### Table of outward shift of the neighbours and maximum shift of a host atom for point defects in crystals that contain antimony

Using PBEsol in VASP 6.6.1, we calculate the outward shift of the neighbours and maximum shift of a host atom for each of 13 point defects in crystals that contain antimony. The table shows the values.

| crystal | crystal structure | defect | mean outward shift of neighbours (Å) | max. shift of a host atom (Å) |
|---|---|---|---|---|
| SnSb | rock salt | Sb-on-Sn antisite, cell of 32 atoms | 0.00 | 0.004 |
| Li3Sb | Cu3Au type | Li vacancy (site 2 of 2), cell of 31 atoms | -0.03 | 0.178 |
| TaFeSb | I-4m2 | Ta-on-Fe antisite, −0.5% biaxial strain in the (001) plane, cell of 24 atoms | 0.11 | 0.137 |
| AlIn4Sb5 | R3m | In vacancy (site 1 of 4), cell of 29 atoms | -0.49 | 0.507 |
| Al2Ga3Sb4As | R3m | Sb-on-Ga antisite (site 3 of 3), cell of 30 atoms | 0.26 | 0.275 |
| GaIn2Sb3 | Imm2 | Ga vacancy, cell of 29 atoms | -0.37 | 0.436 |
| Al5GaSb6 | Pm | Al-on-Sb antisite (site 6 of 6), cell of 24 atoms | -0.05 | 0.071 |
| In4Sb3As | P-43m | As-on-In antisite, cell of 32 atoms | -0.04 | 0.080 |
| Ga2InSb2As | Cm | In-on-Ga antisite (site 3 of 4), cell of 36 atoms | 0.13 | 0.135 |
| Al4SbAs2P | Pm | As vacancy (site 2 of 2), cell of 31 atoms | -0.29 | 0.426 |
| LiSb | P4/mmm | Sb vacancy, cell of 31 atoms | -0.03 | 0.079 |
| ZnSnSb2 | I-42d | Sn-on-Zn antisite, cell of 32 atoms | 0.22 | 0.216 |
| BiSb | R3m | Sb-on-Bi antisite, cell of 32 atoms | -0.04 | 0.073 |

The Sb-on-Ga antisite in Al2Ga3Sb4As has the largest outward shift of the neighbours in the table, 0.26 Å, and the In vacancy in AlIn4Sb5 has the smallest outward shift of the neighbours, -0.49 Å. Sorting by outward shift of the neighbours leaves the maximum shift of a host atom without a clear pattern. Among the crystals that contain indium, 4 in all, the mean outward shift of the neighbours is -0.19 Å. For the rest it is 0.02 Å.